Computed net spin moment per atom, Poisson's ratio and band gap across crystals of space group P-3m1

For 8 crystals of space group P-3m1 we calculated the net spin moment per atom, Poisson's ratio and band gap with rVV10 in the unnamed code, and the results are in the table below.

| crystal | net moment per atom (μB) | Poisson's ratio | band gap (eV) |
|---|---|---|---|
| Ga2Fe2O5 | 0.9 | 0.31 | 0.00 |
| VCrTe4 | 0.6 | 0.32 | 0.00 |
| FeH2O2 | 0.8 | 0.27 | 0.29 |
| NiH2O2 | 0.4 | 0.25 | 1.18 |
| MnGa2S4 | 0.7 | 0.29 | 0.00 |
| Ga2CoS4 | 0.1 | 0.30 | 0.00 |
| ReTeSe | 0.2 | 0.36 | 0.00 |
| Co2CCl2 | 0.4 | 0.36 | 0.00 |

There is a rough trend that the band gap is smaller where the Poisson's ratio is higher. Looking at the 3 crystals that contain oxygen, their Poisson's ratio averages 0.28. The other crystals average 0.33.